Using r2SCAN as implemented in VASP 6.6.1, we obtain the minimum direct gap, density, effective hole mass and formation energy of 10 crystals of space group Cmmm, shown in the table. Whether each of these crystals can actually be made lies outside what these calculations show, and some exist only on paper.

| crystal | minimum direct gap (eV) | density (g/cm³) | hole mass (mₑ) | formation energy (eV/atom) |
|---|---|---|---|---|
| Lu3NbO7 | 3.0 | 8.501 | 1.5 | -3.570 |
| ScTaO4 | 3.1 | 6.715 | 2.1 | -3.459 |
| CaZr2PbO6 | 3.4 | 6.352 | 0.5 | -3.145 |
| La4TeSO4 | 2.9 | 6.109 | 0.7 | -3.377 |
| YNbO4 | 2.9 | 5.133 | 2.3 | -3.349 |
| ZrTiO4 | 2.7 | 4.821 | 2.0 | -3.511 |
| ScAsO4 | 1.4 | 4.798 | 1.8 | -2.362 |
| YSc2AlN4 | 0.6 | 4.745 | 0.4 | -1.840 |
| Mg5ZnS6 | 2.1 | 3.033 | 0.6 | -1.510 |
| Ca2Cl2O | 4.4 | 2.666 | 1.5 | -2.707 |

The density ranges from 2.666 g/cm³ for Ca2Cl2O to 8.501 g/cm³ for Lu3NbO7. The formation energy mostly decreases as the density increases: a higher density usually comes with a lower formation energy. CaZr2PbO6 departs from this trend: its density is higher than that of ZrTiO4 (6.352 g/cm³ against 4.821 g/cm³), yet its formation energy is higher (-3.145 eV/atom against -3.511 eV/atom).